# Worked example with crystals that contain oxygen: mean nearest-neighbour distance, maximum atomic spin moment, density and band gap

The table below lists the mean nearest-neighbour distance, maximum atomic spin moment, density and band gap of 11 crystals that contain oxygen, all calculated with PBEsol in GPAW.

| crystal | mean nearest-neighbour distance (Å) | max. spin moment of an atom (μB) | density (g/cm³) | band gap (eV) |
|---|---|---|---|---|
| LaFeBiO (P4/nmm) | 2.519 | 2.483 | 8.57 | 0.0 |
| Ba3Ru2SnO9 (P-3m1) | 2.171 | 1.288 | 7.40 | 0.0 |
| Ba2MnWO6 (Fm-3m) | 2.145 | 4.243 | 7.43 | 0.0 |
| FeRuBi2O6 (R3) | 2.072 | 3.574 | 9.18 | 0.0 |
| LaVO3 (R-3c) | 2.065 | 1.669 | 6.71 | 0.0 |
| Sr4Fe3MoO12 (P4/mmm) | 2.062 | 3.179 | 5.82 | 0.0 |
| MoO2 (rutile) | 1.991 | 1.605 | 6.31 | 0.0 |
| Lu2TiAlO6 (I4/m) | 1.966 | 0.603 | 8.25 | 0.0 |
| YTiAl2O6 (R32) | 1.925 | 0.826 | 4.90 | 0.0 |
| NbVO4 (Pmn2_1) | 1.917 | 1.599 | 5.29 | 0.0 |
| Hf2TiVO8 (Pm) | 1.867 | 0.909 | 4.43 | 0.2 |

- One trend stands out: when the density is higher, the mean nearest-neighbour distance is in most cases larger too.
- Not every pair follows it. Compare Lu2TiAlO6 and LaVO3: the density of Lu2TiAlO6 is 8.25 g/cm³, that of LaVO3 is 6.71 g/cm³, but for the mean nearest-neighbour distance we find 1.966 Å for Lu2TiAlO6 and 2.065 Å for LaVO3, so the mean nearest-neighbour distance of Lu2TiAlO6 is smaller.
- For a further exception, take FeRuBi2O6 and Ba3Ru2SnO9. You would expect FeRuBi2O6, with the higher density of 9.18 g/cm³ against 7.40 g/cm³, to follow the trend. Its mean nearest-neighbour distance, however, is smaller: 2.072 Å for FeRuBi2O6 compared with 2.171 Å for Ba3Ru2SnO9.
- A quick scan shows that the density ranges from 4.43 g/cm³ for Hf2TiVO8 up to 9.18 g/cm³ for FeRuBi2O6.
- Here is another way to group the data. Taking only the 3 crystals that contain vanadium, the mean density is 5.48 g/cm³. All the others give 7.23 g/cm³.